## Calculated mean nearest-neighbour distance and surface energy for films with (001) faces that contain boron

We used MACE 0.3.16 with MACE-MPA-0 to calculate the mean nearest-neighbour distance and surface energy of 8 films with (001) faces that contain boron, and the table summarizes what came out.

\begin{tabular}{lrrrr}
\hline
crystal & crystal structure & film & mean nearest-neighbour distance (Å) & surface energy (J/m²) \\
\hline
ZrB12(001) & Fm-3m & 11.1 Å & 1.74 & 3.092 \\
CoB(001) & Pnma & 3.9 Å & 1.87 & 2.457 \\
FeB(001) & Pnma & 5.9 Å & 1.91 & 2.799 \\
NiB(001) & Cmcm & 7.4 Å & 1.95 & 2.815 \\
VB(001) & Cmcm & 8.9 Å & 1.97 & 3.858 \\
TiB(001) & Pnma & 4.5 Å & 1.97 & 3.035 \\
TaNiB2(001) & Pnma & 8.1 Å & 1.98 & 2.947 \\
NbB(001) & Cmcm & 6.3 Å & 2.04 & 2.879 \\
\hline
\end{tabular}

The mean nearest-neighbour distance is largest for NbB(001) (2.04 Å) and smallest for ZrB12(001) (1.74 Å). No consistent trend links the mean nearest-neighbour distance to the surface energy in these data. VB(001) and TaNiB2(001) have nearly the same mean nearest-neighbour distance (1.97 Å and 1.98 Å), yet their surface energy differs clearly, 3.858 J/m² against 2.947 J/m².